For 13 films that contain palladium, the surface energy and mean nearest-neighbour distance were calculated with MEAM in LAMMPS 22 Jul 2025 and are given in the table.

```json
[
  {"crystal": "VPd3(100)", "crystal structure": "I4/mmm", "film": "7.6 Å", "surface energy (J/m²)": 2.18, "mean nearest-neighbour distance (Å)": 2.681},
  {"crystal": "Ti3Pd5(110)", "crystal structure": "P4/mmm", "film": "7.0 Å", "surface energy (J/m²)": 2.06, "mean nearest-neighbour distance (Å)": 2.667},
  {"crystal": "AlPd8(001)", "crystal structure": "I4/mmm", "film": "7.7 Å", "surface energy (J/m²)": 1.75, "mean nearest-neighbour distance (Å)": 2.659},
  {"crystal": "NiPd5(10-10)", "crystal structure": "P-3m1", "film": "7.2 Å", "surface energy (J/m²)": 1.62, "mean nearest-neighbour distance (Å)": 2.627},
  {"crystal": "NiPd(110)", "crystal structure": "P4/mmm", "film": "7.5 Å", "surface energy (J/m²)": 1.72, "mean nearest-neighbour distance (Å)": 2.578},
  {"crystal": "CoPd(110)", "crystal structure": "Pmmm", "film": "8.5 Å", "surface energy (J/m²)": 1.72, "mean nearest-neighbour distance (Å)": 2.535},
  {"crystal": "CuPd3(100)", "crystal structure": "I4/mmm", "film": "3.8 Å", "surface energy (J/m²)": 1.62, "mean nearest-neighbour distance (Å)": 2.531},
  {"crystal": "Ni3Pd(111)", "crystal structure": "Cu3Au type", "film": "6.3 Å", "surface energy (J/m²)": 1.50, "mean nearest-neighbour distance (Å)": 2.530},
  {"crystal": "Ni5Pd(001)", "crystal structure": "P2/m", "film": "18.3 Å", "surface energy (J/m²)": 1.64, "mean nearest-neighbour distance (Å)": 2.509},
  {"crystal": "CuPd(110)", "crystal structure": "CsCl type", "film": "10.5 Å", "surface energy (J/m²)": 1.49, "mean nearest-neighbour distance (Å)": 2.507},
  {"crystal": "Cu2Pd5(100)", "crystal structure": "C2/m", "film": "5.5 Å", "surface energy (J/m²)": 1.34, "mean nearest-neighbour distance (Å)": 2.496},
  {"crystal": "Ni2Pd(101)", "crystal structure": "I4/mmm", "film": "7.7 Å", "surface energy (J/m²)": 1.81, "mean nearest-neighbour distance (Å)": 2.489},
  {"crystal": "Cu3Pd(111)", "crystal structure": "Cu3Au type", "film": "4.3 Å", "surface energy (J/m²)": 1.28, "mean nearest-neighbour distance (Å)": 2.461}
]
```

In general, the surface energy is higher where the mean nearest-neighbour distance is larger. NiPd5(10-10) has a larger mean nearest-neighbour distance than Ni2Pd(101), 2.627 Å against 2.489 Å. Its surface energy is nevertheless lower, 1.62 J/m² against 1.81 J/m². The 4 crystals that contain copper have a mean surface energy of 1.43 J/m². The others have a mean surface energy of 1.78 J/m².